# Worked example on crystals that contain antimony: electronic permittivity, formation energy and mean nearest-neighbour distance

The table below listed the electronic permittivity, formation energy and mean nearest-neighbour distance of 20 crystals that contain antimony, all calculated with r2SCAN in the unnamed plane-wave code.

| crystal | structure | electronic relative permittivity | formation energy (eV/atom) | mean nearest-neighbour distance (Å) |
|---|---|---|---|---|
| CaSb2O6 | P-31m | 3.358 | -2.07 | 2.04 |
| BSbO4 | I4_1/amd | 4.153 | -1.79 | 1.57 |
| K3SbS4 | I-43m | 3.682 | -1.08 | 2.66 |
| Cs4Ca4SbAs2P | I4mm | 5.415 | -1.03 | 3.24 |
| Cs2AgSbCl6 | Fm-3m | 4.097 | -1.53 | 2.89 |
| SrSb2O6 | P-31m | 3.238 | -2.08 | 2.06 |
| Li2YSbTeSe3 | Pm | 8.823 | -1.23 | 2.77 |
| NbGa2SbO8 | Cm | 3.994 | -2.11 | 1.89 |
| Li2YSbTe3Se | Pm | 10.062 | -1.11 | 2.82 |
| MgSb2O6 | C2/m | 3.714 | -1.74 | 1.93 |
| SrBiSbO6 | P312 | 3.664 | -1.78 | 2.07 |
| RbSbF6 | R-3 | 2.011 | -2.79 | 2.03 |
| Al3SbAs2 | I-4m2 | 9.018 | -0.48 | 2.51 |
| B3Sb2P | Cmc2_1 | 10.501 | 0.10 | 2.06 |
| Li2YSbSe4 | P2/m | 8.554 | -1.33 | 2.84 |
| Ba2LuSbO6 | Fm-3m | 4.025 | -2.96 | 2.21 |
| AlSb | wurtzite | 10.042 | -0.26 | 2.67 |
| Ba2YSbO6 | Fm-3m | 3.954 | -2.96 | 2.21 |
| Li2YSbTe2Se2 | P2/m | 9.495 | -1.13 | 2.89 |
| KNa2SbS4 | I-42m | 4.050 | -1.00 | 2.60 |

In this set, the electronic permittivity ranged from 2.011 for RbSbF6 to 10.501 for B3Sb2P. When the crystals were compared by formation energy and by electronic permittivity, a higher formation energy was mostly matched by a higher electronic permittivity. Comparing K3SbS4 with BSbO4 gave a counterexample. The formation energy of K3SbS4, -1.08 eV/atom, was higher than that of BSbO4, -1.79 eV/atom, whereas its electronic permittivity, 3.682, was lower than the 4.153 found for BSbO4. Taking only the 3 crystals that contain tellurium, we obtained a mean electronic permittivity of 9.460, compared with 5.145 for all others.